The table lists the minimum optical phonon frequency, Poisson's ratio, transverse speed of sound and longitudinal speed of sound of 15 crystals of space group Pmm2 that contain tin. All values were calculated with PET-OMat-S in UPET 0.3.1.

```
crystal      min. optical phonon at Γ (cm⁻¹)  Poisson's ratio  transverse speed of sound (km/s)  longitudinal speed of sound (km/s)
Ni5PdSn2                                89.5           0.3556                              2.29                                4.83
Ni3Pd3Sn2                               85.3           0.3732                              2.03                                4.50
V2SnPbH2                                83.0           0.2978                              2.06                                3.83
NiCuPdSn                                79.1           0.3812                              1.92                                4.38
NiCu5Sn2                                76.7           0.3439                              2.10                                4.31
Cu12Sn3Sb                               69.4           0.3476                              1.96                                4.06
ZnSnAsP                                 67.7           0.2550                              2.65                                4.63
Cu5AgSn2                                63.5           0.3629                              1.81                                3.90
GeSnPbC                                 56.3           0.3372                              1.63                                3.29
CuAg2Sn                                 47.9           0.3895                              1.45                                3.40
In3Cu4Sn                                46.5           0.3236                              1.82                                3.56
CuPdSnBi                                39.2           0.3688                              1.53                                3.35
In3Cu2Au2Sn                             30.6           0.3580                              1.46                                3.11
In3Cu2Ag2Sn                             23.7           0.3707                              1.42                                3.12
CuAgSnBi                                22.9           0.4024                              1.18                                2.93
```

The minimum optical phonon frequency was highest for Ni5PdSn2 and lowest for CuAgSnBi, with values of 89.5 cm⁻¹ and 22.9 cm⁻¹. Where the minimum optical phonon frequency was higher, the longitudinal speed of sound was mostly higher too. V2SnPbH2 and ZnSnAsP did not fit this. The minimum optical phonon frequency of V2SnPbH2 was higher (83.0 cm⁻¹ against 67.7 cm⁻¹), but its longitudinal speed of sound, 3.83 km/s, was lower than the 4.63 km/s of ZnSnAsP. Another exception was found for GeSnPbC, which had a higher minimum optical phonon frequency than In3Cu4Sn (56.3 cm⁻¹ and 46.5 cm⁻¹) but a longitudinal speed of sound that was lower (3.29 km/s and 3.56 km/s). The 4 crystals that contain nickel averaged 82.7 cm⁻¹ in minimum optical phonon frequency, while all other crystals averaged 50.1 cm⁻¹.